# Computed Young's modulus, bulk modulus and band gap of crystals that contain selenium

Below you will find Young's modulus, bulk modulus and band gap of 6 crystals that contain selenium. The numbers come from rev-vdW-DF2 calculations run in VASP 6.6.1.

| crystal | structure | Young's modulus (GPa) | bulk modulus (GPa) | band gap (eV) |
|---|---|---|---|---|
| WSe2 | Pa-3 | 138.56 | 128.99 | 0.00 |
| TiSe2 | Pa-3 | 86.56 | 89.53 | 0.00 |
| CrWSe4 | P-6m2 | 85.18 | 49.11 | 0.32 |
| SnSe2 | CdI2 type | 45.84 | 32.21 | 0.30 |
| GaSe | P6_3/mmc | 44.74 | 29.24 | 0.71 |
| CdSe | NiAs type | 34.07 | 64.76 | 0.00 |

Sorting by bulk modulus mostly sorts by band gap in reverse: crystals with a higher bulk modulus generally show a smaller band gap. Compare CrWSe4 with SnSe2: CrWSe4 has the higher bulk modulus, 49.11 GPa against 32.21 GPa, and still its band gap is larger, 0.32 eV against 0.30 eV.